For 6 crystals of space group P-42m that contain nitrogen, the table gives minimum optical phonon frequency, lattice parameter c, elastic constant C11 and shear modulus. The values come from PET-OMAD-S+D3(BJ) calculations that I run in UPET 0.3.1.

```
crystal    min. optical phonon at Γ (cm⁻¹)  c (Å)  C11 (GPa)  shear modulus (GPa)
GaInB2N4                               181  4.417      348.7               119.69
ScAl2GaN4                              201  4.529      244.8                74.03
YScAl2N4                               133  4.611      226.4                44.89
YAl2GaN4                               143  4.646      209.6                44.47
ScAl2InN4                              173  4.700      226.5                70.85
Y2GaInN4                               121  4.836      179.6                39.05
```

Of all the crystals here, GaInB2N4 comes out with the highest shear modulus (119.69 GPa), while Y2GaInN4 has the lowest (39.05 GPa). Every crystal takes the same place in the ranking by elastic constant C11 as in the ranking by shear modulus. The crystals that contain yttrium (3 of them) have a mean shear modulus of 42.80 GPa, the others one of 88.19 GPa. This kind of calculation leaves open whether each of these crystals can be made, and a few of them exist only on paper.